# The elastic constant C11 and minimum direct gap of crystals that contain zinc from calculation

For each of 6 crystals that contain zinc, the table gives the elastic constant C11 and minimum direct gap as calculated with PBE in the unnamed plane-wave code.

| crystal | structure | C11 (GPa) | minimum direct gap (eV) |
|---|---|---|---|
| ZnBe2Cd3Se5S | P3m1 | 74.5 | 0.701 |
| ZnCdSe2 | R3m | 77.4 | 0.611 |
| ZnCd3Se3S | R3m | 78.8 | 0.702 |
| Zn6TeSe4S | P3m1 | 91.6 | 0.337 |
| Zn3TeS2 | P3m1 | 99.4 | 0.242 |
| Li2ZnSeO | P4/mmm | 120.1 | 0.392 |

Of the crystals in the table, Li2ZnSeO has the highest elastic constant C11, at 120.1 GPa, and ZnBe2Cd3Se5S has the lowest elastic constant C11, at 74.5 GPa. The minimum direct gap and the elastic constant C11 tend to move in opposite directions in this set.

The tendency does not hold for ZnCd3Se3S and ZnBe2Cd3Se5S. With 0.702 eV against 0.701 eV, ZnCd3Se3S has the larger minimum direct gap, but its elastic constant C11, 78.8 GPa, is higher than that of ZnBe2Cd3Se5S, 74.5 GPa. The 3 crystals that contain cadmium have a mean elastic constant C11 of 76.9 GPa, the others a mean of 103.7 GPa.